We report here the maximum shift of a host atom and outward shift of the neighbours of 9 point defects in crystals that contain tin. Each value comes from a PBE calculation run in VASP.

```
crystal      crystal structure                                             defect  max. shift of a host atom (Å)  mean outward shift of neighbours (Å)
Si7Sn                    P-4m2  Sn-on-Si antisite (site 2 of 4), cell of 32 atoms                            0.2                                 0.161
SnPbTeSe                   R3m                       Pb vacancy, cell of 27 atoms                            0.2                                 0.107
CdSn2Te3                 P-3m1                Sn-on-Cd antisite, cell of 24 atoms                            0.1                                 0.063
Ge2Sn4Te5Se               P3m1         Sn vacancy (site 4 of 4), cell of 35 atoms                            0.2                                 0.040
Sn2SeS3                   Ima2                 S-on-Se antisite, cell of 24 atoms                            0.0                                −0.015
SnO2                  P4_2/mnm                        O vacancy, cell of 23 atoms                            0.1                                −0.043
Si2GeSn                   P3m1                Si-on-Ge antisite, cell of 36 atoms                            0.0                                −0.045
SiGe3Sn2N8                  C2          N vacancy (site 2 of 4), cell of 27 atoms                            0.3                                −0.114
Si3Ge4Sn                   R3m                Si-on-Sn antisite, cell of 32 atoms                            0.2                                −0.161
```

No clear connection between the outward shift of the neighbours and the maximum shift of a host atom can be seen in these data. Among these crystals, the Sn-on-Si antisite in Si7Sn has the largest outward shift of the neighbours (0.161 Å), while the Si-on-Sn antisite in Si3Ge4Sn has the smallest (−0.161 Å). Among the entries, 4 contain germanium. Their mean outward shift of the neighbours is −0.070 Å, compared with 0.055 Å for the rest.